This table gives density and volume per atom for 11 crystals of space group I-4. Calculations done in VASP 6.6.1 at the revTPSS level. Mean atomic mass here is a formula value, not an output of the runs. Not all of these crystals may be possible to make. Calculations of this kind cannot tell. Some are only known on paper.

| crystal | density (g/cm³) | volume per atom (Å³) | mean atomic mass (u) |
|---|---|---|---|
| ZrHfGe2O8 | 7.120 | 10.55 | 45.2 |
| ZrHfSi2O8 | 6.393 | 9.83 | 37.8 |
| ZrHfTi2O8 | 6.354 | 10.75 | 41.1 |
| LiAgB2Te4 | 5.733 | 23.42 | 80.9 |
| NiCu2PbS4 | 5.505 | 19.65 | 65.2 |
| Ga4SbAs5 | 5.173 | 24.89 | 77.5 |
| LiAgB2Se4 | 5.138 | 18.27 | 56.5 |
| AlGa4As5 | 4.941 | 22.87 | 68.0 |
| LiAgB2O4 | 4.863 | 8.55 | 25.1 |
| AlGaIn2P4 | 4.070 | 22.96 | 56.3 |
| LiAgB2S4 | 3.574 | 15.37 | 33.1 |

For density, ZrHfGe2O8 is at the top with 7.120 g/cm³ and LiAgB2S4 at the bottom with 3.574 g/cm³. Sorting by density says little about volume per atom here. To get density, divide the mean atomic mass (u) by the volume per atom (Å³). Then multiply by 1.6605. The result is in g/cm³. Ga4SbAs5 and LiAgB2Se4 have nearly the same density (5.173 g/cm³ and 5.138 g/cm³). Their volumes per atom differ clearly: 24.89 Å³ and 18.27 Å³.